Computed minimum optical phonon frequency, lattice parameter a and lattice parameter b of crystals of space group F222

This table collects calculated minimum optical phonon frequency, lattice parameter a and lattice parameter b for 13 crystals of space group F222. The method throughout is SevenNet-0, and the program is SevenNet.

| crystal | min. optical phonon at Γ (cm⁻¹) | a (Å) | b (Å) |
|---|---|---|---|
| VNiSi2Ge2 | 28 | 4.7097 | 7.8898 |
| TiNiSi2Ge2 | -33 | 4.8594 | 7.9837 |
| TiVSi4 | 148 | 4.6719 | 8.0436 |
| HfNiSi2Ge2 | -67 | 4.8639 | 8.3118 |
| TiNbSi4 | 145 | 4.7695 | 8.3285 |
| TiWSi2Ge2 | 81 | 4.8226 | 8.3539 |
| TiVGe4 | 77 | 4.9614 | 8.4653 |
| TiMoSi2Ge2 | 90 | 4.8532 | 8.5040 |
| ScVGe4 | 68 | 5.0547 | 8.5816 |
| TiNbGe4 | 75 | 5.0287 | 8.6189 |
| ZrVGe4 | 66 | 5.0129 | 8.6380 |
| LuVGe4 | 54 | 5.1027 | 8.6927 |
| Hf3Co4Ni2Si6 | 42 | 5.3142 | 9.5598 |

Among these crystals the lattice parameter b is largest for Hf3Co4Ni2Si6 and smallest for VNiSi2Ge2, with values of 9.5598 Å and 7.8898 Å. As a rule, crystals with a larger lattice parameter b also have a larger lattice parameter a, though the tendency is not strict. Compare TiNbSi4 with TiNiSi2Ge2: the lattice parameter b of TiNbSi4 is larger (8.3285 Å against 7.9837 Å), while its lattice parameter a is smaller (4.7695 Å against 4.8594 Å). This runs against the tendency. Where the table below lists a negative phonon frequency, read it as an imaginary frequency. The structure in that row is therefore not stable in this form.